Below are the mean nearest-neighbour distance and density of states near the Fermi level of 10 films with (010) faces. All values were calculated with PBE using Quantum ESPRESSO 7.5.

| crystal | crystal structure | film | mean nearest-neighbour distance (Å) | DOS within 0.2 eV of the Fermi level (states/eV per atom) |
|---|---|---|---|---|
| Pt2SiGe(010) | – | 12 Å, Ge at the surface | 2.42 | 0.448 |
| NbW2Mo2(010) | Cm | 4.5 Å | 2.58 | 1.187 |
| HfTiC2(010) | Pmmn | 6.8 Å | 2.19 | 0.177 |
| Ti2Al3Ir(010) | – | 12 Å, Ir at the surface | 2.69 | 0.776 |
| VPt2(010) | Immm | 3.8 Å | 2.57 | 1.946 |
| AlPd2(010) | Pnma | 8.2 Å | 2.52 | 0.470 |
| Hf2Ti2CN(010) | Cmmm | 7.6 Å | 2.15 | 1.018 |
| GeSn(010) | Fmmm | 8.2 Å | 2.72 | 0.528 |
| NbW(010) | Cmmm | 13.7 Å | 2.76 | 0.807 |
| ZrHfNi2(010) | – | 10 Å, Hf at the surface | 2.64 | 0.884 |

Across the table, knowing the density of states near the Fermi level of a crystal says little about its mean nearest-neighbour distance. The highest density of states near the Fermi level in the table belongs to VPt2(010) (1.946 states/eV per atom), the lowest to HfTiC2(010) (0.177 states/eV per atom).